The table lists the mean nearest-neighbour distances of 14 crystals of three elements, as calculated at the r2SCAN level with VASP. The mean atomic mass was determined from the formula of each crystal, not from the calculations.

| crystal | mean nearest-neighbour distance (Å) | mean atomic mass (u) |
|---|---|---|
| Si5Ge2C5 (Cm) | 1.83 | 29 |
| SnSiO4 (P6_3mc) | 1.66 | 35 |
| TiMoN2 (Imm2) | 2.15 | 43 |
| SiGe2C (P3m1) | 2.13 | 46 |
| Mg5CdAs4 (P-42m) | 2.66 | 53 |
| ScBiO3 (P3m1) | 2.22 | 60 |
| YSeF (R-3m) | 2.35 | 62 |
| Mg3CdSe4 (Cm) | 2.58 | 63 |
| WMoC2 (P3m1) | 1.97 | 76 |
| LaCuSe2 (R-3m) | 2.43 | 90 |
| Ag4TeSe (Pc) | 2.76 | 106 |
| La2MgIn9 (P-3m1) | 3.27 | 111 |
| Cs2Pt3Se4 (Fmmm) | 2.78 | 130 |
| Hg3PbTe4 (P-43m) | 2.90 | 165 |

- The largest mean nearest-neighbour distance in the table is found for La2MgIn9 (3.27 Å), and the smallest for SnSiO4 (1.66 Å).
- Where the mean nearest-neighbour distance is larger, the mean atomic mass is mostly higher too.
- Not every pair fits. For Mg5CdAs4 the mean nearest-neighbour distance is 2.66 Å and the mean atomic mass is 53 u. For WMoC2 they are 1.97 Å and 76 u. The mean atomic mass of Mg5CdAs4 is lower, although its mean nearest-neighbour distance is larger.